# Formation energy, degree of spin polarisation near the Fermi level and net spin moment per atom computed for a set of crystals of space group P4/mmm

Each of the 12 crystals of space group P4/mmm in the table was calculated with PBE in GPAW 26.7.0, and the table gives the resulting formation energy, degree of spin polarisation near the Fermi level and net spin moment per atom.

```json
[
  {"crystal": "Ba2VSnO6", "formation energy (eV/atom)": -2.35, "degree of spin polarisation (%)": 99.73, "net moment per atom (μB)": 0.100},
  {"crystal": "Ba2VNiO6", "formation energy (eV/atom)": -2.09, "degree of spin polarisation (%)": 74.61, "net moment per atom (μB)": 0.147},
  {"crystal": "Fe4Co3Ni", "formation energy (eV/atom)": -0.03, "degree of spin polarisation (%)": 71.49, "net moment per atom (μB)": 2.141},
  {"crystal": "Ta4Co2WMo", "formation energy (eV/atom)": -0.11, "degree of spin polarisation (%)": 51.70, "net moment per atom (μB)": 0.253},
  {"crystal": "Zn2FePd", "formation energy (eV/atom)": -0.21, "degree of spin polarisation (%)": 46.63, "net moment per atom (μB)": 0.555},
  {"crystal": "Mn3Zn2Ga", "formation energy (eV/atom)": 0.00, "degree of spin polarisation (%)": 43.64, "net moment per atom (μB)": 1.385},
  {"crystal": "Ba2NbRuO6", "formation energy (eV/atom)": -2.37, "degree of spin polarisation (%)": 40.90, "net moment per atom (μB)": 0.128},
  {"crystal": "InNi6Sn", "formation energy (eV/atom)": -0.12, "degree of spin polarisation (%)": 39.00, "net moment per atom (μB)": 0.097},
  {"crystal": "CeLuSn6", "formation energy (eV/atom)": -0.42, "degree of spin polarisation (%)": 35.91, "net moment per atom (μB)": 0.076},
  {"crystal": "Ba2TiRuO6", "formation energy (eV/atom)": -2.40, "degree of spin polarisation (%)": 18.29, "net moment per atom (μB)": 0.068},
  {"crystal": "NbCrSiC", "formation energy (eV/atom)": 0.21, "degree of spin polarisation (%)": 3.57, "net moment per atom (μB)": 0.434},
  {"crystal": "MnAl2Cu", "formation energy (eV/atom)": -0.25, "degree of spin polarisation (%)": 3.53, "net moment per atom (μB)": 0.541}
]
```

Among these crystals, NbCrSiC has the highest formation energy, 0.21 eV/atom, and Ba2TiRuO6 has the lowest, -2.40 eV/atom. There is a general tendency for a higher formation energy to go with a larger net spin moment per atom. The comparison of InNi6Sn with Ba2VNiO6 runs against the tendency: the formation energy of InNi6Sn is higher (-0.12 eV/atom against -2.09 eV/atom), whereas its net spin moment per atom is smaller (0.097 μB against 0.147 μB).